# Crystals that contain cadmium, calculated density of states near the Fermi level and mean nearest-neighbour distance

The following density of states near the Fermi level and mean nearest-neighbour distance values were obtained from SIESTA 5.4.2 calculations with PBE. The set comprised 14 crystals that contain cadmium. No calculation was needed for the mean atomic mass, which followed from the formula.

```
crystal      structure  DOS within 0.2 eV of the Fermi level (states/eV per atom)  mean nearest-neighbour distance (Å)  mean atomic mass (u)
MgMn2CdO4           Pm                                                      0.098                               2.0533                 38.82
Li2Cd2AsN          R3m                                                      0.110                               2.3766                 54.60
BaCaCd2O4       P4/mmm                                                      0.092                               2.3443                 58.28
CdCu3Se2S2        P3m1                                                      0.762                               2.3432                 65.64
CdSnO2          P4/mmm                                                      0.124                               2.4712                 65.78
BaCd3O4          Pm-3m                                                      0.139                               2.5135                 67.32
CdIrSi3           I4mm                                                      0.384                               2.5391                 77.78
Cd2TeS            R-3m                                                      0.244                               2.8448                 96.12
Rb2HfCdSe4       P-6m2                                                      0.533                               2.7917                 97.22
CdTe         rock salt                                                      0.425                               3.0410                120.00
Cd7Pb           P4/mmm                                                      0.378                               3.1371                124.26
CdAg2Pb           Pmm2                                                      0.301                               3.0187                133.84
Cd3Pt3Sn2         Pmm2                                                      0.405                               2.8510                144.99
CdPt3       Cu3Au type                                                      1.011                               2.8580                174.41
```

A higher mean atomic mass mostly went together with a higher density of states near the Fermi level. CdAg2Pb and CdCu3Se2S2 went against this trend. CdAg2Pb had the higher mean atomic mass of the two (133.84 u against 65.64 u), yet its density of states near the Fermi level was lower: 0.301 states/eV per atom against 0.762 states/eV per atom. The mean atomic mass of CdCu3Se2S2 (65.64 u) was close to that of CdSnO2 (65.78 u), while the density of states near the Fermi level differed markedly, at 0.762 states/eV per atom and 0.124 states/eV per atom.